# Crystals that contain aluminium, minimum direct gaps

The table gives minimum direct gaps for 15 crystals that contain aluminium, calculated with HSE06 in VASP. Before these calculations, all structures had been relaxed with r2SCAN. The mean atomic mass column follows directly from each formula.

| crystal | structure | minimum direct gap (eV) | mean atomic mass (u) |
|---|---|---|---|
| AlBN2 | Pmc2_1 | 6.079 | 16.45 |
| BeAl2SiN4 | I-42m | 4.710 | 18.39 |
| AlP | P4_2/mnm | 2.598 | 28.98 |
| LaScAl2O6 | P-3m1 | 5.241 | 33.38 |
| YAl2GaN4 | C2/m | 3.067 | 33.58 |
| Sc2AlInN4 | Cmmm | 2.073 | 35.97 |
| GaAlP2 | P3m1 | 2.489 | 39.66 |
| AlGaInN3 | I4mm | 2.702 | 42.26 |
| SrAl2PbO6 | I-42m | 1.072 | 44.48 |
| LaLuAl2O6 | P4/mmm | 5.205 | 46.38 |
| Al6Sb2AsP3 | P3m1 | 1.305 | 47.77 |
| AlGa2SbP2 | P3m1 | 0.731 | 58.36 |
| Al2In2SbAs3 | Amm2 | 0.597 | 78.77 |
| AlTlAsP | R3m | 0.826 | 84.31 |
| AlAgSnTe4 | I-4 | 1.586 | 109.14 |

The minimum direct gap is largest for AlBN2 and smallest for Al2In2SbAs3. Crystals with a larger minimum direct gap mostly have a lower mean atomic mass. An exception is LaLuAl2O6. Its minimum direct gap, 5.205 eV, is larger than that of AlP, 2.598 eV, but its mean atomic mass, 46.38 u, is higher than the 28.98 u of AlP. Mean minimum direct gap: 0.878 eV for the 3 crystals that contain antimony, 3.137 eV for the others. Calculations of this kind do not establish that all of these crystals can be made. Some exist only on paper.